Calculations with PBEsol in VASP were carried out for 15 point defects in crystals that contain tantalum, and the resulting change in volume per atom, substitution energy, distance to the site's neighbours and density of states near the Fermi level are tabulated below.

```
crystal,crystal structure,defect,change in volume (%),substitution energy (eV),mean distance to neighbours (Å),DOS within 0.4 eV of the Fermi level (states/eV per atom)
CaTaFe4,F-43m,"Sc-doped, cell of 24 atoms",0.68,-0.6,2.922,0.9
TiTaAl6,Cmmm,"Sc-doped, cell of 32 atoms",1.23,0.2,2.858,0.3
TaAl3,Cmmm,"Nb-doped, cell of 36 atoms",0.03,-0.3,2.841,0.5
TaSiAs,P4/nmm,"Al-doped, cell of 24 atoms",0.72,0.6,2.583,0.2
TaNbC2,P-6m2,"Pb-doped, cell of 36 atoms",1.97,4.3,2.501,0.6
TaCo2,cubic Laves,"Au-doped, cell of 24 atoms",2.60,1.2,2.465,1.4
TaNbCo4,F-43m,"Zn-doped, cell of 24 atoms",1.05,0.3,2.379,1.4
ZrTaC2,R-3m,"B-doped, cell of 28 atoms",0.67,0.5,2.305,0.3
ZrTa2C3,P-3m1,"B-doped, cell of 36 atoms",0.51,0.5,2.304,0.3
ScTaCO,P-6m2,"B-doped, cell of 32 atoms",0.82,1.3,2.224,0.2
HfTa2C3,I4/mmm,"Mn-doped, cell of 30 atoms",-2.04,3.4,2.183,0.3
TaNb2CN2,P3m1,"W-doped, cell of 24 atoms",-0.55,1.1,2.176,0.3
TaWMoN3,P3m1,"V-doped, cell of 24 atoms",-1.30,-2.4,2.142,0.5
TaNbC,P3m1,"Cr-doped, cell of 27 atoms",-1.45,1.3,2.046,0.4
TaNbN,P3m1,"V-doped, cell of 27 atoms",-1.04,0.1,2.044,0.4
```

- On the whole, a larger distance to the site's neighbours is accompanied by a larger change in volume per atom, though some exceptions occur.
- Exceptions do occur. For Sc-doped CaTaFe4, a distance to the site's neighbours of 2.922 Å is found together with a change in volume per atom of 0.68 %, and for Au-doped TaCo2, a distance to the site's neighbours of 2.465 Å together with a change in volume per atom of 2.60 %. Thus Sc-doped CaTaFe4 has the larger distance to the site's neighbours, but its change in volume per atom is smaller.
- A second departure from the trend is seen for Nb-doped TaAl3 and B-doped ScTaCO. Here the larger distance to the site's neighbours is held by Nb-doped TaAl3, at 2.841 Å as opposed to 2.224 Å, whereas its change in volume per atom of 0.03 % is smaller than the value of 0.82 % calculated for B-doped ScTaCO.

The defect energies are for neutral defects, with atoms exchanged with the pure elements.